The table lists the ionisation energy and electron affinity of 12 sheets that contain tellurium. All values were calculated with r2SCAN+D3(BJ) in GPAW. Relaxation of the structures preceded these runs and used PBE+D3(BJ).

| crystal | form | ionisation energy (eV) | electron affinity (eV) |
|---|---|---|---|
| InSbTe2Se | single layer | 5.61 | 4.90 |
| Bi2TeSe2 | single layer | 6.14 | 4.62 |
| Sb2TeSe2 | 3 layers | 5.08 | 4.59 |
| BiSbTeSe2 | turned 180°, Se over Se | 5.60 | 4.56 |
| Bi2Te2Se | 2 layers | 5.22 | 4.51 |
| Bi2Te3 | 3 layers | 5.02 | 4.38 |
| Bi3SbTe6 | single layer | 5.39 | 4.18 |
| InTe | 3 layers | 5.12 | 4.18 |
| Sb2Te2Se | single layer | 5.02 | 4.13 |
| GaTe | 3 layers | 4.92 | 4.13 |
| InCuTe2 | 3 layers | 4.57 | 3.98 |
| Ga2TeSe | 4 layers | 4.97 | 3.92 |

- In most cases, where the electron affinity is larger, the ionisation energy is higher.
- Not all pairs follow the trend. Sb2TeSe2 has a larger electron affinity than Bi3SbTe6 (4.59 eV vs. 4.18 eV). Its ionisation energy is lower, though: 5.08 eV vs. 5.39 eV.
- Among the 7 crystals that contain selenium, the mean electron affinity is 4.46 eV. Among the others it is 4.17 eV.
- Of all entries, InSbTe2Se shows the largest electron affinity, 4.90 eV. At the other end is Ga2TeSe, with 3.92 eV.